# Notes on crystals that contain chromium: maximum zone-centre phonon frequency without LO shift and bulk modulus

We consider 10 crystals that contain chromium. Their maximum zone-centre phonon frequency without LO shift and bulk modulus were computed in MACE at the MACE-MPA-0 level and are listed below.

\begin{tabular}{lrr}
\hline
crystal & max. phonon at Γ, no LO shift (cm⁻¹) & bulk modulus (GPa) \\
\hline
MgCr4Te8 (R-3m) & 216 & 32.19 \\
ZrCrCu6 (Pmm2) & 225 & 131.52 \\
VCrP2 (Imm2) & 352 & 163.64 \\
CrFeCo2N4 (Cm) & 457 & 84.49 \\
TaCrC2 (P4/mmm) & 507 & 290.24 \\
TaCrWN3 (P3m1) & 523 & 286.63 \\
NbCrN2 (P3m1) & 535 & 182.02 \\
CrWMo2N4 (P3m1) & 616 & 409.15 \\
Zr3Ta2CrC6 (P3m1) & 676 & 281.57 \\
CrSiO4 (Cmmm) & 771 & 231.14 \\
\hline
\end{tabular}

The bulk modulus and the maximum zone-centre phonon frequency without LO shift tend to rise together. Where the bulk modulus is higher, the maximum zone-centre phonon frequency without LO shift is mostly higher too. TaCrC2 is an exception. Its bulk modulus is higher than that of CrSiO4 (290.24 GPa against 231.14 GPa). Yet its maximum zone-centre phonon frequency without LO shift, 507 cm⁻¹, is lower than that of CrSiO4, 771 cm⁻¹. Of all entries, CrSiO4 has the highest maximum zone-centre phonon frequency without LO shift (771 cm⁻¹). At the other end stands MgCr4Te8, with 216 cm⁻¹.